**Results for point defects in crystals that contain silicon: change in volume per atom, density of states near the Fermi level and distance to the site's neighbours**

Calculations with r2SCAN in VASP 6.6.1 were carried out for 8 point defects in crystals that contain silicon, and the resulting change in volume per atom, density of states near the Fermi level and distance to the site's neighbours are collected below.

```
crystal     crystal structure                      defect  change in volume (%)  DOS within 0.4 eV of the Fermi level (states/eV per atom)  mean distance to neighbours (Å)
Si5C                    P-6m2                       10% B                  -8.2                                                        0.1                            1.666
ZrCuSi2                P4/nmm                      25% Ta                  -2.9                                                        0.2                            2.813
BaPtSi3                  I4mm  La-doped, cell of 25 atoms                  -1.5                                                        0.3                            3.333
Si4Ge3C                   R3m                    6.25% Al                   0.3                                                        0.1                            2.382
WSiGe                    C2/m  Ga-doped, cell of 36 atoms                   0.4                                                        0.2                            2.690
CoPtSi2                Pmc2_1                    12.5% Au                   0.6                                                        0.2                            2.663
Ti5TaSi2C4               P3m1                    16.7% Ga                   0.6                                                        0.3                            2.910
ZrHfTi2Si4                 Pm                      25% In                   8.7                                                        0.5                            2.810
```

On the whole, the distance to the site's neighbours is larger where the density of states near the Fermi level is higher, although the tendency is not strict. One departure from this is found for ZrHfTi2Si4 with 25% In compared with La-doped BaPtSi3. The density of states near the Fermi level is higher for ZrHfTi2Si4 with 25% In (0.5 states/eV per atom against 0.3 states/eV per atom), but the distance to the site's neighbours is smaller (2.810 Å against 3.333 Å). At the ends of the range of the distance to the site's neighbours stand La-doped BaPtSi3 (3.333 Å) and Si5C with 10% B (1.666 Å).